We calculated the distance to the site's neighbours and change in volume per atom of 8 point defects in crystals that contain silicon with r2SCAN, using GPAW. The results are collected in the table.

| crystal | crystal structure | defect | mean distance to neighbours (Å) | change in volume (%) |
|---|---|---|---|---|
| NiSi2 | fluorite | 25% Co | 2.31 | -1.8 |
| PtSi | Pnma | 25% Ga | 2.65 | 0.9 |
| Si5Ge3 | P-43m | 10% In | 2.51 | 4.0 |
| SiGe2Sn | I-42d | As-doped, cell of 32 atoms | 2.58 | 0.7 |
| Si3Ge2 | C2/m | 8.33% Co | 2.26 | -1.6 |
| Si | Ia-3 | 1.56% As | 2.45 | 0.1 |
| TiTaSi2 | R-3m | 14.3% Zr | 2.65 | 1.0 |
| SiGe | P-3m1 | Al-doped, cell of 32 atoms | 2.44 | 0.8 |

The change in volume per atom ranges from -1.8 % for NiSi2 with 25% Co to 4.0 % for Si5Ge3 with 10% In. There is a tendency for the change in volume per atom to be larger when the distance to the site's neighbours is larger. The tendency does not hold for PtSi with 25% Ga and Si5Ge3 with 10% In. With 2.65 Å against 2.51 Å, PtSi with 25% Ga has the larger distance to the site's neighbours, but with 0.9 % against 4.0 %, its change in volume per atom is smaller.